The table below lists the band gap and effective electron mass of 12 sheets that contain selenium, all calculated at the LDA level with CP2K. All structures had been relaxed beforehand at the PBE+D3(BJ) level.

```
crystal	form	band gap (eV)	electron mass (mₑ)
In2SeS	4 layers	0.52	0.2
MoSe2	3 layers	0.90	0.6
GaIn5Se5S	2 layers	0.98	0.1
Zr2Se3S3	single layer	0.35	0.4
Mo2SeS3	single layer	1.72	0.5
As2Se3	3 layers	0.94	0.5
Ga2In4Se5S	2 layers	0.94	0.2
ZnCd3Se4	3 layers	1.00	0.2
In3TeSeS	single layer	1.38	0.2
Ga3Se2S	2 layers	1.38	0.2
In6TeSe4S	2 layers	0.89	0.1
GaSe	single layer	1.87	0.1
```

At 1.87 eV, the band gap of GaSe is the largest in the table, whereas that of Zr2Se3S3, at 0.35 eV, is the smallest. No evident connection between the effective electron mass and the band gap emerges from these values.